My calculations with r2SCAN+rVV10 in VASP gave the effective hole mass and effective electron mass of the 10 crystals of three elements shown in the table. For the geometry of each crystal I used structures relaxed earlier with PBE+D3(BJ). The mean atomic mass follows from the formula of each crystal and was not obtained from the calculations.

| crystal | structure | mean atomic mass (u) | hole mass (mₑ) | electron mass (mₑ) |
|---|---|---|---|---|
| AlB3As4 | P-6m2 | 44.9 | 0.5 | 0.310 |
| MoSeS | P-6m2 | 69.0 | 0.7 | 0.622 |
| AlB3P4 | P-6m2 | 22.9 | 0.6 | 0.310 |
| AlB3N4 | P-6m2 | 14.4 | 1.2 | 0.893 |
| GaIn3Se4 | P3m1 | 91.3 | 0.2 | 0.108 |
| Sn3Se4S2 | Cm | 81.8 | 0.7 | 0.302 |
| BiSb3S6 | R3m | 76.7 | 0.3 | 0.214 |
| Hf2SeS3 | P3m1 | 88.7 | 0.3 | 0.600 |
| B4PN3 | P-6m2 | 14.5 | 0.1 | 0.069 |
| HfSn3S8 | Cm | 65.9 | 0.6 | 0.464 |

The effective hole mass ranges from 0.1 mₑ for B4PN3 to 1.2 mₑ for AlB3N4. Crystals with a larger effective electron mass mostly have a larger effective hole mass as well, though this is a tendency and not a strict rule. For Hf2SeS3 and Sn3Se4S2, the relation is reversed. The effective electron mass of Hf2SeS3 is larger (0.600 mₑ against 0.302 mₑ), but its effective hole mass is smaller (0.3 mₑ against 0.7 mₑ). For the 3 crystals that contain aluminium, I got a mean effective hole mass of 0.8 mₑ, compared with 0.4 mₑ for all other crystals in the table. The effective hole mass decreases steadily through the series AlB3N4 1.2 mₑ, AlB3P4 0.6 mₑ, AlB3As4 0.5 mₑ, in which one element is swapped for the next heavier one in the same group.